# Computed lattice parameter a, maximum atomic spin moment and band gap across crystals of space group P-43m

This entry collects 9 crystals of space group P-43m. For each one, the lattice parameter a, maximum atomic spin moment and band gap were calculated with r2SCAN, and the runs were done in VASP.

| crystal | a (Å) | max. spin moment of an atom (μB) | band gap (eV) |
|---|---|---|---|
| MgMn3Te4 | 6.400 | 4.462 | 1.16 |
| Mn3BeSe4 | 5.726 | 4.455 | 1.12 |
| Mn3ZnTe4 | 6.308 | 4.453 | 0.50 |
| MnBe3Se4 | 5.356 | 4.331 | 2.02 |
| Mn8Co4SiGe3 | 5.925 | 3.755 | 0.00 |
| V4W4Si3Sn | 5.987 | 1.695 | 0.00 |
| Rb4MoS4 | 6.676 | 1.475 | 0.82 |
| V3Ge4Sn | 5.789 | 1.208 | 0.00 |
| TiAl3N4 | 4.442 | 0.556 | 0.00 |

The largest maximum atomic spin moment in the table belongs to MgMn3Te4, at 4.462 μB. At the other end, TiAl3N4 has the smallest maximum atomic spin moment, at 0.556 μB. There is a general tendency for a larger maximum atomic spin moment to go with a larger band gap. Do not expect it to hold for every pair.

Compare Mn3BeSe4 with MnBe3Se4. The maximum atomic spin moment is 4.455 μB for Mn3BeSe4 and 4.331 μB for MnBe3Se4, so Mn3BeSe4 has the larger maximum atomic spin moment. Even so, its band gap is smaller: 1.12 eV against 2.02 eV. Among these crystals, 5 contain manganese. Their mean maximum atomic spin moment is 4.291 μB, while the rest have a mean maximum atomic spin moment of 1.234 μB.